ABINIT calculations with WC gave the density, band gap, lattice parameter a and formation energy of the 8 crystals of space group F-43m tabulated below.

| crystal | density (g/cm³) | band gap (eV) | a (Å) | formation energy (eV/atom) |
|---|---|---|---|---|
| LiTiAlPd | 5.51 | 0.9 | 6.101 | −0.5940 |
| BaSrZrTiO6 | 5.78 | 2.4 | 8.086 | −3.2909 |
| LiZrAlPd | 6.12 | 0.9 | 6.310 | −0.6503 |
| LiHfAlPd | 8.58 | 0.8 | 6.273 | −0.6176 |
| LiMgPtSn | 8.61 | 0.0 | 6.432 | −0.7044 |
| LiAlPtSn | 8.93 | 0.0 | 6.370 | −0.5651 |
| LiInPtSn | 10.06 | 0.0 | 6.600 | −0.4760 |
| LiCdPtSn | 10.38 | 0.0 | 6.520 | −0.5118 |

The density is highest for LiCdPtSn and lowest for LiTiAlPd, at 10.38 g/cm³ and 5.51 g/cm³. Crystals with a larger band gap mostly have a lower density. BaSrZrTiO6 and LiTiAlPd run against the tendency. BaSrZrTiO6 has the larger band gap, 2.4 eV against 0.9 eV, yet the higher density, 5.78 g/cm³ against 5.51 g/cm³. Mean density: 9.50 g/cm³ for the 4 crystals that contain platinum, 6.50 g/cm³ for the rest.